**Calculated minimum direct gap and ionisation energy of films with (001) faces**

For 6 films with (001) faces, the minimum direct gap and ionisation energy given here were calculated with PBE+D3, using CP2K. All structures used here were previously relaxed with r2SCAN.

| crystal | crystal structure | film | minimum direct gap (eV) | ionisation energy (eV) |
|---|---|---|---|---|
| NaAgCl2(001) | – | 11 Å, Na at the surface | 3.2 | 4.82 |
| CuAgCl2(001) | – | 11 Å, Cu at the surface | 0.7 | 5.11 |
| CsGaS2(001) | C2/c | 8.3 Å | 2.7 | 5.24 |
| LiAgCl2(001) | – | 11 Å, Li at the surface | 3.3 | 5.45 |
| AgCl(001) | – | 11 Å, Ag at the surface | 2.2 | 5.60 |
| SiGeO4(001) | P2_1 | 7.0 Å | 3.0 | 8.01 |

The minimum direct gap does not appear to follow the ionisation energy in any systematic way for the crystals listed here. Of all entries, the ionisation energy is highest for SiGeO4(001) and lowest for NaAgCl2(001), the values being 8.01 eV and 4.82 eV respectively.